We calculated the density and mean nearest-neighbour distance of 17 crystals of three elements. The method was r2SCAN, and the runs were done in VASP 6.6.1. The mean atomic mass is not a calculated result. It follows directly from the formula.

```
crystal	structure	mean atomic mass (u)	density (g/cm³)	mean nearest-neighbour distance (Å)
TiAl6Ni	C2/m	33.56	3.77	2.6157
Nb4C3N	Pmm2	52.71	7.69	2.2485
ScNi4Pt	Cmmm	79.13	9.80	2.4434
CeTeO	half-Heusler	94.57	6.26	2.9027
ZrSnO4	P-42_1m	45.66	6.04	2.0744
LiGa2Ag	P2/m	63.56	6.60	2.7429
YbNi2Ge2	I4/mmm	87.14	9.13	2.4855
Al2PO5	P-1	20.62	3.52	1.6529
Si3SnO8	Immm	27.58	5.16	1.7993
Zn5Cd3O8	Pm	49.51	6.11	2.0014
Zr4W3N7	C2/m	72.46	10.58	2.1590
Ir4SiGe3	Pm	126.86	13.77	2.4570
LaAl2As2	P-3m1	68.54	5.02	2.6288
Na2PtSi2	P-3m1	59.45	3.45	2.5333
LuY2Cd3	P-3m1	115.00	7.49	3.1865
In2TeS4	I4/m	69.35	4.32	2.5281
Sn3TeSe2	Immm	106.95	6.14	3.0238
```

In the table, Ir4SiGe3 has the highest density. That value is 13.77 g/cm³. At the other end sits Na2PtSi2, with 3.45 g/cm³. Now compare the mean atomic mass with the density. Crystals whose mean atomic mass is higher mostly have a higher density too. This is a tendency, not a strict rule. Compare Na2PtSi2 with Si3SnO8. The mean atomic mass is 59.45 u for Na2PtSi2 and 27.58 u for Si3SnO8. The density is 3.45 g/cm³ for Na2PtSi2 and 5.16 g/cm³ for Si3SnO8. So here the trend breaks, since the density of Na2PtSi2 is lower. Na2PtSi2 has the heavier atoms, yet it is less dense than Si3SnO8. The reason is that its atoms take up more room. Its volume per atom is 28.634 Å³, against 8.876 Å³ for Si3SnO8. Density is mean atomic mass over volume per atom. So the extra volume outweighs the extra mass. Now split the table. 3 crystals contain aluminium. Their mean density is 4.10 g/cm³. The others average 7.32 g/cm³.